## Hydrogen interstitials: maximum shift of a host atom, maximum gap near the Fermi level and defect formation energy

This screening covers 11 hydrogen interstitials. For each crystal, the maximum shift of a host atom, maximum gap near the Fermi level and defect formation energy were computed at the PBEsol level using VASP 6.6.1.

| crystal | crystal structure | defect | max. shift of a host atom (Å) | max. gap near the Fermi level (eV) | defect formation energy (eV) |
|---|---|---|---|---|---|
| LiAlO2 | R-3m | H interstitial, cell of 29 atoms | 0.1 | 2.92 | 3.6 |
| RbMnSb | P4/nmm | H interstitial, −1.5% biaxial strain in the (001) plane, cell of 25 atoms | 0.1 | 0.32 | 0.4 |
| GaBO3 | R-3c | H interstitial, cell of 41 atoms | 0.2 | 4.11 | 2.9 |
| PbTiO3 | P4mm | H interstitial, cell of 31 atoms | 0.2 | 1.85 | 1.2 |
| AlGaO3 | R32 | H interstitial, cell of 41 atoms | 0.2 | 3.89 | 3.2 |
| ZrHfGe2O8 | I-4 | H interstitial, cell of 25 atoms | 0.3 | 3.59 | 2.4 |
| MgAlGaO4 | Imma | H interstitial, cell of 29 atoms | 0.3 | 3.66 | 3.2 |
| Hf3Si3N8 | R3 | H interstitial, cell of 29 atoms | 0.3 | 2.68 | 1.2 |
| KReO4 | I4_1/a | H interstitial, cell of 25 atoms | 0.4 | 2.91 | 0.9 |
| Ga2CdO4 | spinel | H interstitial, cell of 29 atoms | 0.4 | 1.55 | 1.3 |
| LaTaO4 | Cmc2_1 | H interstitial, cell of 25 atoms | 0.6 | 3.24 | 1.2 |

Sorting by maximum gap near the Fermi level roughly sorts the crystals by defect formation energy as well. Where the maximum gap near the Fermi level is larger, the defect formation energy is usually higher. The H interstitial in GaBO3 and the H interstitial in LiAlO2 run against this trend. The H interstitial in GaBO3 has the larger maximum gap near the Fermi level (4.11 eV against 2.92 eV). Yet its defect formation energy is lower, at 2.9 eV against 3.6 eV. The H interstitial in LiAlO2 and the H interstitial in KReO4 have nearly the same maximum gap near the Fermi level, at 2.92 eV and 2.91 eV. Their defect formation energies differ clearly, at 3.6 eV and 0.9 eV. The maximum gap near the Fermi level of the H interstitial in GaBO3 is the largest in this set, at 4.11 eV. At the other end, the H interstitial in RbMnSb has a maximum gap near the Fermi level of 0.32 eV.